Point defects in crystals that contain arsenic: calculated outward shift of the neighbours and maximum shift of a host atom

For 8 point defects in crystals that contain arsenic, the table gives the outward shift of the neighbours and maximum shift of a host atom. These values come from calculations with PBEsol, carried out in VASP 6.6.1.

```
crystal	crystal structure	defect	mean outward shift of neighbours (Å)	max. shift of a host atom (Å)
In4SbAs2P	Pm	In vacancy (next to 3 As and 1 Sb), cell of 31 atoms	-0.64	2.250
AlGaIn3As5	R3m	As vacancy (next to 1 Al and 3 In), cell of 29 atoms	-0.35	0.457
Al2InSb2As	P3m1	Al vacancy (next to 1 As and 3 Sb), cell of 23 atoms	-0.31	0.449
NiAs2	C2/c	Ni vacancy, cell of 29 atoms	-0.11	0.203
Al2In3As2P3	Cm	P-on-In antisite (site 2 of 3), cell of 30 atoms	-0.10	0.144
AlGaAsN	P3m1	Ga-on-Al antisite (next to 4 N), cell of 32 atoms	0.08	0.095
Ga3In2As3P2	Cm	P-on-Ga antisite (next to 1 As and 3 P), cell of 30 atoms	0.00	0.094
InAs	wurtzite	As-on-In antisite, cell of 36 atoms	-0.03	0.044
```

On the whole, crystals with a larger maximum shift of a host atom have a smaller outward shift of the neighbours, though there are exceptions. The Ga-on-Al antisite in AlGaAsN does not fit this tendency: its maximum shift of a host atom is larger than that of the As-on-In antisite in InAs (0.095 Å against 0.044 Å), yet its outward shift of the neighbours is larger (0.08 Å against -0.03 Å). Of all the crystals listed, the In vacancy in In4SbAs2P has the largest maximum shift of a host atom (2.250 Å) and the As-on-In antisite in InAs the smallest (0.044 Å).